Calculated effective hole mass, band gap and effective electron mass of crystals of three elements

The following table holds results for 7 crystals of three elements, namely their effective hole mass, band gap and effective electron mass. These were computed with SCAN+rVV10 in VASP 6.6.1. The crystal structures used here were relaxed beforehand with r2SCAN. The mean atomic mass is taken from the formula of each crystal and does not come from the calculations.

\begin{tabular}{lrrrr}
\hline
crystal & hole mass (mₑ) & band gap (eV) & mean atomic mass (u) & electron mass (mₑ) \\
\hline
YCuTe2 (I-42d) & 1.874 & 1.29 & 101.9 & 1.348 \\
SnSiO4 (P312) & 1.575 & 2.52 & 35.1 & 0.606 \\
ZrIn2F6 (C2/m) & 0.960 & 2.98 & 48.3 & 2.166 \\
Mg4ZnO5 (I4/mmm) & 0.838 & 3.40 & 24.3 & 0.376 \\
TiRhAs (half-Heusler) & 0.530 & 1.11 & 75.2 & 0.619 \\
ScGa3C3 (P6\_3/mmc) & 0.360 & 0.60 & 41.5 & 0.476 \\
ScIn3C3 (P6\_3/mmc) & 0.187 & 0.54 & 60.8 & 0.097 \\
\hline
\end{tabular}

The largest effective hole mass in the table belongs to YCuTe2 (1.874 mₑ), and the smallest to ScIn3C3 (0.187 mₑ). As a general tendency, the effective electron mass and the effective hole mass rise together: crystals whose effective electron mass is larger usually have a larger effective hole mass. One exception is ZrIn2F6 compared with YCuTe2: its effective electron mass is larger, 2.166 mₑ against 1.348 mₑ, but its effective hole mass of 0.960 mₑ is smaller than the 1.874 mₑ of YCuTe2.